The table below lists the minimum optical phonon frequency, longitudinal speed of sound and bulk modulus of 6 crystals of space group C2 that contain oxygen, all calculated with MACE-MPA-0 in MACE 0.3.16.

```json
[
  {"crystal": "WSi3O8", "min. optical phonon at Γ (cm⁻¹)": 24, "longitudinal speed of sound (km/s)": 3.232, "bulk modulus (GPa)": 14.16},
  {"crystal": "ZrTiGe4O12", "min. optical phonon at Γ (cm⁻¹)": 63, "longitudinal speed of sound (km/s)": 5.741, "bulk modulus (GPa)": 79.02},
  {"crystal": "MgGe2SnO7", "min. optical phonon at Γ (cm⁻¹)": 29, "longitudinal speed of sound (km/s)": 6.434, "bulk modulus (GPa)": 132.97},
  {"crystal": "ScInSi2O7", "min. optical phonon at Γ (cm⁻¹)": 124, "longitudinal speed of sound (km/s)": 7.630, "bulk modulus (GPa)": 150.15},
  {"crystal": "ScGaSi2O7", "min. optical phonon at Γ (cm⁻¹)": 142, "longitudinal speed of sound (km/s)": 7.984, "bulk modulus (GPa)": 152.35},
  {"crystal": "ScAlSi2O7", "min. optical phonon at Γ (cm⁻¹)": 105, "longitudinal speed of sound (km/s)": 8.870, "bulk modulus (GPa)": 166.84}
]
```

Of all the entries, WSi3O8 shows the lowest minimum optical phonon frequency and ScGaSi2O7 the highest, with values of 24 cm⁻¹ and 142 cm⁻¹ respectively. The minimum optical phonon frequency and the longitudinal speed of sound tend to rise together: most crystals with a higher minimum optical phonon frequency also have a higher longitudinal speed of sound. A case that does not fit is that of ZrTiGe4O12 and MgGe2SnO7. The minimum optical phonon frequency is 63 cm⁻¹ for ZrTiGe4O12 and 29 cm⁻¹ for MgGe2SnO7, and the longitudinal speed of sound is 5.741 km/s and 6.434 km/s, so the crystal with the higher minimum optical phonon frequency here has the lower longitudinal speed of sound.